Here we look at 17 crystals of three elements. For each one, the elastic constant C13, elastic constant C11 and elastic constant C12 were computed with HSE06, using the unnamed code, and the results are collected in the table.

| crystal | structure | C13 (GPa) | C11 (GPa) | C12 (GPa) |
|---|---|---|---|---|
| NbRhIr2 | P4/mmm | 229 | 559.8 | 211 |
| TaMo2N3 | R32 | 246 | 659.2 | 189 |
| HfTaGe | I4/mmm | 101 | 220.2 | 175 |
| Nb2VC3 | P-3m1 | 209 | 615.6 | 170 |
| Ta2VC3 | P-3m1 | 211 | 643.1 | 167 |
| GaIn4N5 | R-3m | 100 | 343.9 | 154 |
| Hf3C2N | I4/mmm | 111 | 539.4 | 133 |
| CaPbO3 | R-3 | 73 | 217.0 | 115 |
| Ti7NbC4 | R3m | 72 | 295.8 | 106 |
| Ta2Al3Rh | P6_3/mmc | 124 | 326.8 | 106 |
| ZrCoGe2 | P4/nmm | 95 | 253.4 | 94 |
| LuSiO | R-3m | 61 | 225.5 | 85 |
| ScAgO2 | R-3m | 78 | 217.4 | 67 |
| Ga2SiS | I-42d | 47 | 103.0 | 53 |
| CdPbSe2 | P4/mmm | 24 | 91.9 | 51 |
| MgHgO2 | R-3m | 52 | 147.2 | 47 |
| Y3Mg2Sn | P-3m1 | 15 | 113.2 | 30 |

Of all the crystals listed, TaMo2N3 has the highest elastic constant C11 and CdPbSe2 the lowest elastic constant C11, with 659.2 GPa and 91.9 GPa. Sort the rows by elastic constant C11 and the elastic constant C13 mostly climbs along with it, so a higher elastic constant C11 usually means a higher elastic constant C13. The trend breaks for Ti7NbC4 and HfTaGe: Ti7NbC4 has a higher elastic constant C11 (295.8 GPa, against 220.2 GPa for HfTaGe), but the elastic constant C13 of Ti7NbC4 is lower, at 72 GPa against 101 GPa.